This exercise uses 15 crystals of two elements. Their band gaps come from calculations with r2SCAN+D4 in the unnamed code. The mean atomic mass does not come from the calculations. It is found from the formula alone.

| crystal | structure | band gap (eV) | mean atomic mass (u) |
|---|---|---|---|
| Cr3Ge | Pm-3n | 0.00 | 57.2 |
| Cu3N | ReO3 type | 0.19 | 51.2 |
| Ag2O | Pn-3m | 0.26 | 77.2 |
| SnSe | Fm-3m | 0.37 | 98.8 |
| CuF2 | P2_1/c | 0.72 | 33.8 |
| CrBr2 | C2/m | 0.83 | 70.6 |
| NiCl2 | R-3m | 2.24 | 43.2 |
| SrO | CsCl type | 3.31 | 51.8 |
| TeO2 | P4_12_12 | 3.45 | 53.2 |
| KH | zinc blende | 3.97 | 20.1 |
| NaCl | CsCl type | 4.95 | 29.2 |
| InF3 | R-3c | 5.15 | 43.0 |
| LaF3 | P6_3/mmc | 6.79 | 49.0 |
| B2O3 | P3_121 | 7.39 | 13.9 |
| SrF2 | fluorite | 7.63 | 41.9 |

Of all the crystals, SrF2 has the largest band gap. It is 7.63 eV. At the other end stands Cr3Ge, with 0.00 eV. The mean atomic mass and the band gap mostly move in opposite ways. A crystal with a higher mean atomic mass usually has a smaller band gap. Compare CrBr2 and Cu3N. The mean atomic mass is higher for CrBr2, 70.6 u against 51.2 u. Still, the band gap of CrBr2 is larger, 0.83 eV against 0.19 eV. Likewise, TeO2 does not follow the trend when set beside CuF2. It has a higher mean atomic mass (53.2 u against 33.8 u). Yet its band gap is larger (3.45 eV against 0.72 eV). Now group the crystals. Those that contain fluorine number 4. Their band gap averages 5.07 eV, against 2.45 eV for the others. Compare Cu3N with SrO. The mean atomic mass is almost equal, 51.2 u and 51.8 u. But the band gap is 0.19 eV for Cu3N and 3.31 eV for SrO.